These are calculated values, not measured ones: density and volume per atom for 15 crystals that contain copper, computed with MS2 using GPAW 26.7.0. The calculations do not produce the mean atomic mass. It is taken from the formula.

| crystal | structure | density (g/cm³) | volume per atom (Å³) | mean atomic mass (u) |
|---|---|---|---|---|
| CsCu3S2 | P-3m1 | 3.9 | 27.185 | 64.6 |
| VCu3S4 | P-43m | 4.0 | 19.350 | 46.2 |
| CuAgCl2 | P-4m2 | 4.4 | 22.624 | 60.6 |
| CuAgBr2 | P-4m2 | 5.3 | 26.104 | 82.8 |
| InCuSeS | Pmm2 | 5.3 | 22.733 | 72.3 |
| ScCu | CsCl type | 5.3 | 16.900 | 54.3 |
| VCu3Se4 | P-43m | 5.4 | 21.233 | 69.7 |
| Cu3AgI4 | P-43m | 5.8 | 28.681 | 100.8 |
| Y2ZnCu | Heusler | 5.9 | 21.431 | 76.7 |
| YCu | CsCl type | 6.2 | 20.542 | 76.2 |
| In2Cu | antifluorite | 8.0 | 20.168 | 97.7 |
| ZnCu2Ge | Heusler | 8.4 | 13.136 | 66.3 |
| Cu3Sb | Fm-3m | 9.1 | 14.299 | 78.1 |
| NiCu5 | C2/m | 9.4 | 11.118 | 62.7 |
| CuPt3 | Cu3Au type | 19.1 | 14.095 | 162.2 |

- The extremes of the volume per atom are Cu3AgI4 at 28.681 Å³ and NiCu5 at 11.118 Å³.
- The volume per atom and the density tend to move in opposite directions in this table.
- Cu3AgI4 and VCu3S4 go against this: the volume per atom of Cu3AgI4 is larger (28.681 Å³ against 19.350 Å³), yet its density is higher (5.8 g/cm³ against 4.0 g/cm³).
- Although the atoms in Cu3AgI4 take up more room, Cu3AgI4 has the higher density because its atoms are heavier on average, 100.8 u compared with 46.2 u for VCu3S4. Since density is mean atomic mass over volume per atom, that accounts for it fully.
- Averaged over the 3 entries that contain silver, the volume per atom is 25.803 Å³. The remaining crystals average 18.516 Å³.